For 18 crystals of two elements I have put together the formation energy and volume per atom below. None of these numbers are measured. They come from LAK calculations run in VASP. The mean atomic mass is not a result of the calculations. It follows directly from the formula.

| crystal | formation energy (eV/atom) | mean atomic mass (u) | volume per atom (Å³) |
|---|---|---|---|
| Si2Sn (antifluorite) | 1.1125 | 58 | 23.28 |
| SiGe (P-6m2) | 0.0506 | 50 | 22.15 |
| Li5Mg3 (Cmmm) | -0.0305 | 13 | 20.22 |
| LiMg (CsCl type) | -0.0540 | 16 | 20.03 |
| Ge3C (P3m1) | 0.5836 | 57 | 18.07 |
| TiMo2 (cubic Laves) | 0.0167 | 80 | 17.50 |
| TaMo (P4/nmm) | -0.1341 | 138 | 17.48 |
| Ti7Ir (Pm-3) | -0.1723 | 66 | 17.01 |
| NbAl5 (P6_322) | -0.2424 | 38 | 16.20 |
| InN (wurtzite) | -0.1993 | 64 | 16.17 |
| Al2Mo3 (P4/mbm) | -0.0666 | 68 | 15.67 |
| Al3Cu2 (P-3m1) | -0.1455 | 42 | 14.90 |
| VRe (CsCl type) | -0.4986 | 119 | 14.21 |
| AlIr (CsCl type) | -1.0879 | 110 | 13.53 |
| NaO (P-62m) | -1.3274 | 19 | 11.95 |
| ZrO2 (P4_2/nmc) | -3.8033 | 41 | 11.68 |
| WO2 (rutile) | -2.0659 | 72 | 11.24 |
| TiO2 (P4_2/nmc) | -3.2655 | 27 | 10.12 |

As a rough guide, the crystals whose volume per atom is larger are mostly also the ones whose formation energy is higher. The tendency does not hold for Ti7Ir and Al2Mo3. Although Ti7Ir has a larger volume per atom (17.01 Å³ against 15.67 Å³), its formation energy (-0.1723 eV/atom) is lower than that of Al2Mo3 (-0.0666 eV/atom).

Averaged over the 4 crystals that contain oxygen, the formation energy is -2.6155 eV/atom. For the remaining crystals the mean is -0.0620 eV/atom. The formation energy ranges from -3.8033 eV/atom for ZrO2 up to 1.1125 eV/atom for Si2Sn.